## Crystals of space group P2/m: lattice parameter b, density of states near the Fermi level and lattice parameter c

Listed below are 12 crystals of space group P2/m with their lattice parameter b, density of states near the Fermi level and lattice parameter c, as computed with r2SCAN+rVV10 in VASP.

```
crystal,b (Å),DOS within 0.2 eV of the Fermi level (states/eV per atom),c (Å)
ZrWTe4,3.75,0.59,6.833
MoSnSe4,3.59,0.52,6.788
Ti2TaNbN4,3.04,0.42,5.343
PdMoTe4,3.72,0.69,7.083
PtMoTe4,3.77,0.60,7.075
HfTa2NbN4,3.13,0.37,5.422
TaPtTe2S2,3.56,0.61,6.693
TaW3,4.50,0.32,5.277
ZrWSe4,3.54,0.54,6.226
TaPtS4,3.51,0.53,6.006
WSnS4,3.46,0.28,6.501
ZrVSe4,3.61,0.36,6.270
```

- The highest and lowest values of the density of states near the Fermi level are those of PdMoTe4 (0.69 states/eV per atom) and WSnS4 (0.28 states/eV per atom).
- Crystals with a larger lattice parameter c generally have a higher density of states near the Fermi level as well.
- Although WSnS4 has a larger lattice parameter c than Ti2TaNbN4 (6.501 Å and 5.343 Å), its density of states near the Fermi level of 0.28 states/eV per atom is lower than the 0.42 states/eV per atom of Ti2TaNbN4.
- The lattice parameter c of ZrWSe4 (6.226 Å) is close to that of ZrVSe4 (6.270 Å). Their density of states near the Fermi level, however, differs clearly, at 0.54 states/eV per atom and 0.36 states/eV per atom.
- The 4 crystals that contain tellurium have a mean density of states near the Fermi level of 0.62 states/eV per atom, the others a mean of 0.42 states/eV per atom.

The calculations do not indicate which of these crystals can actually be made, and certain of them have been described only in theory.